Crystals with the rock-salt structure that contain sulfur: calculated elastic constant C11, elastic constant C12 and shear modulus

I ran LDA calculations in CP2K 2026.2 for 6 crystals with the rock-salt structure that contain sulfur, and the table gives the elastic constant C11, elastic constant C12 and shear modulus that came out of them. The mean atomic mass is given by the formula and does not depend on the calculations.

```
crystal  C11 (GPa)  C12 (GPa)  mean atomic mass (u)  shear modulus (GPa)
NiS            244        119                 45.38                57.48
InS             96         62                 73.44                17.30
ZrS            386         47                 61.64                70.92
ScS            305         33                 38.51                66.42
YS             286         28                 60.48                52.07
LaS            236         27                 85.48                41.21
```

On the whole, the elastic constant C11 is higher where the shear modulus is higher, though not in every case. Compare NiS with YS. Although NiS has the higher shear modulus, 57.48 GPa against 52.07 GPa, its elastic constant C11 of 244 GPa is lower than that of YS, 286 GPa.